**Crystals of space group Pmmm that contain ruthenium: computed lattice parameter b and Fermi velocity**

This memo covers 10 crystals of space group Pmmm that contain ruthenium. For each one the table gives lattice parameter b and Fermi velocity, as calculated with PBEsol in GPAW 26.7.0.

```
crystal   b (Å)  mean Fermi velocity (×10⁵ m/s)
NiRu3     3.706                           3.789
TaCoRhRu  3.773                           3.795
Ru3W      3.781                           4.170
Ru3Mo     3.796                           4.392
TaCoRuMo  3.855                           4.433
NbCoRuMo  3.857                           4.441
InCuAgRu  3.930                           3.356
TiCoRuMo  3.948                           3.679
TiTaPtRu  4.001                           4.328
TiTaAlRu  4.270                           3.798
```

The Fermi velocity is highest for NbCoRuMo, at 4.441 ×10⁵ m/s, and lowest for InCuAgRu, at 3.356 ×10⁵ m/s. We could not find any clear link between lattice parameter b and Fermi velocity in these results.

Keep in mind that these calculations cannot show whether all of these crystals can be made. Some of them exist only on paper.